This entry collects 9 crystals that contain sodium. For each one, the Debye temperature, shear modulus and Poisson's ratio were calculated with PET-MAD-S 1.6+D3(BJ), and the runs were done in UPET 0.3.1.

| crystal | elastic Debye temperature (K) | shear modulus (GPa) | Poisson's ratio |
|---|---|---|---|
| NaAgSe (P4/nmm) | 187.05 | 12.77 | 0.3575 |
| KNaSe (P4/nmm) | 219.71 | 10.95 | 0.2868 |
| NaBiS2 (Cmmm) | 269.63 | 28.63 | 0.2491 |
| Na8Se3S (Pm-3m) | 293.21 | 17.06 | 0.2372 |
| NaAsF4 (R-3m) | 334.82 | 20.71 | 0.3621 |
| Na8SeS3 (Pm-3m) | 342.43 | 18.83 | 0.2333 |
| NaSbF4 (R-3m) | 360.24 | 29.92 | 0.2839 |
| NaYF4 (R-3m) | 438.53 | 38.46 | 0.2366 |
| Na3LiH4 (Pm-3m) | 616.12 | 25.97 | 0.1141 |

Of all entries, NaYF4 has the highest shear modulus (38.46 GPa) and KNaSe has the lowest shear modulus (10.95 GPa). Looking down the table, you will see that a higher shear modulus mostly comes with a higher Debye temperature, although not in every case. Compare Na8SeS3 with NaBiS2. The Debye temperature is 342.43 K for Na8SeS3 and 269.63 K for NaBiS2, so Na8SeS3 has the higher Debye temperature. Even so, its shear modulus is lower: 18.83 GPa against 28.63 GPa. The 4 crystals that contain selenium have a mean shear modulus of 14.90 GPa. The others average 28.74 GPa.